The table lists the volume per atom and density of 8 elemental crystals, calculated with PBE in VASP.

| crystal | volume per atom (Å³) | density (g/cm³) |
|---|---|---|
| W (R-3m) | 16.58 | 18.4 |
| F (fcc) | 10.04 | 3.1 |
| Sc (R-3m) | 24.65 | 3.0 |
| Sc (Fmmm) | 25.15 | 3.0 |
| Ti (P2_13) | 17.33 | 4.6 |
| Cl (Cmmm) | 43.73 | 1.3 |
| Os (Pm-3n) | 14.75 | 21.4 |
| As (Cmcm) | 22.89 | 5.4 |

In general, the density was lower where the volume per atom was larger. W and F went against this tendency. W had the larger volume per atom (16.58 Å³ against 10.04 Å³), yet its density (18.4 g/cm³) was higher than that of F (3.1 g/cm³). Although its volume per atom was larger, W had the higher density of the two. This followed from its higher mean atomic mass (184 u for W, 19 u for F), since density is mean atomic mass over volume per atom.